The table lists the change in volume per atom and distance to the site's neighbours of 9 point defects in crystals that contain gallium, calculated with PBE in GPAW 26.7.0.

| crystal | crystal structure | defect | change in volume (%) | mean distance to neighbours (Å) |
|---|---|---|---|---|
| Al2Ga2Se3S3 | P1 | 16.7% Cl | 4.65 | 2.72 |
| AlGa2As3 | Pm | Te-doped, cell of 24 atoms | 3.62 | 2.72 |
| Ti2GaC | P6_3/mmc | 25% Pb | 3.45 | 3.08 |
| GaInAs2 | R3m | 25% Sn, +0.8% biaxial strain in the (0001) plane | 1.17 | 2.69 |
| AlGa3InSb5 | R3m | Te-doped, cell of 30 atoms | 1.02 | 2.88 |
| Li2AlGaTe4 | I-4 | 6.25% Br | 0.60 | 2.77 |
| Al2GaSb3 | Imm2 | Sn-doped, cell of 30 atoms | 0.09 | 2.66 |
| GaAs | I-4m2 | 6.25% Ge, +1% biaxial strain in the (001) plane | -0.03 | 2.47 |
| GaAu | Pnma | 6.25% Si | -0.34 | 2.75 |

For these crystals, change in volume per atom and distance to the site's neighbours vary largely independently of one another. The largest distance to the site's neighbours in the table belongs to Ti2GaC with 25% Pb (3.08 Å). The smallest belongs to GaAs with 6.25% Ge (2.47 Å).